# Calculated density of states near the Fermi level and Fermi velocity, crystals that contain gallium

I computed density of states near the Fermi level and Fermi velocity for 9 crystals that contain gallium with PBE, using FLEUR. The results are in the table. The structures were relaxed beforehand with r2SCAN.

\begin{tabular}{lrrr}
\hline
crystal & structure & DOS within 0.2 eV of the Fermi level (states/eV per atom) & mean Fermi velocity (×10⁵ m/s) \\
\hline
GaSi & I-4m2 & 0.43 & 11.445 \\
GaInBi2 & R-3m & 0.61 & 9.391 \\
GaInSb2 & R-3m & 0.60 & 8.798 \\
GaAuTe2 & C2/m & 0.50 & 8.305 \\
GaSi & zinc blende & 0.58 & 7.629 \\
GaCuTe2 & R-3m & 0.61 & 6.775 \\
YGa2 & P6/mmm & 0.40 & 6.584 \\
NbGa2 & P6/mmm & 0.53 & 4.492 \\
GaAgRe2 & P4/mmm & 0.87 & 4.373 \\
\hline
\end{tabular}

The density of states near the Fermi level is highest for GaAgRe2, with 0.87 states/eV per atom, and lowest for YGa2, with 0.40 states/eV per atom. In this table the Fermi velocity does not follow the density of states near the Fermi level in any clear way.